# Effective electron mass, effective hole mass and minimum direct gap for a set of crystals that contain molybdenum

The table lists the effective electron mass, effective hole mass and minimum direct gap of 6 crystals that contain molybdenum, calculated with LDA in CP2K 2026.2. The geometries come from an earlier relaxation with PBE+D3(BJ).

```json
[
  {"crystal": "MoS2", "structure": "R3m", "electron mass (mₑ)": 0.598, "hole mass (mₑ)": 0.663, "minimum direct gap (eV)": 1.8},
  {"crystal": "MoSe2", "structure": "R3m", "electron mass (mₑ)": 0.545, "hole mass (mₑ)": 0.821, "minimum direct gap (eV)": 1.6},
  {"crystal": "MoTeSe", "structure": "R3m", "electron mass (mₑ)": 0.525, "hole mass (mₑ)": 0.909, "minimum direct gap (eV)": 1.4},
  {"crystal": "Mo2Se3S", "structure": "P-6m2", "electron mass (mₑ)": 0.667, "hole mass (mₑ)": 1.031, "minimum direct gap (eV)": 0.9},
  {"crystal": "Mo2TeSe3", "structure": "P3m1", "electron mass (mₑ)": 0.616, "hole mass (mₑ)": 1.177, "minimum direct gap (eV)": 0.9},
  {"crystal": "Mo2TeS3", "structure": "Imm2", "electron mass (mₑ)": 0.624, "hole mass (mₑ)": 0.862, "minimum direct gap (eV)": 0.7}
]
```

The minimum direct gap ranges from 0.7 eV for Mo2TeS3 to 1.8 eV for MoS2. In most pairs of crystals, the one with the larger effective electron mass has the smaller minimum direct gap.

The trend fails for MoS2 against MoTeSe. With the larger effective electron mass (0.598 mₑ against 0.525 mₑ), MoS2 has the larger minimum direct gap (1.8 eV against 1.4 eV). The 3 crystals that contain tellurium average 1.0 eV in minimum direct gap, the others 1.4 eV.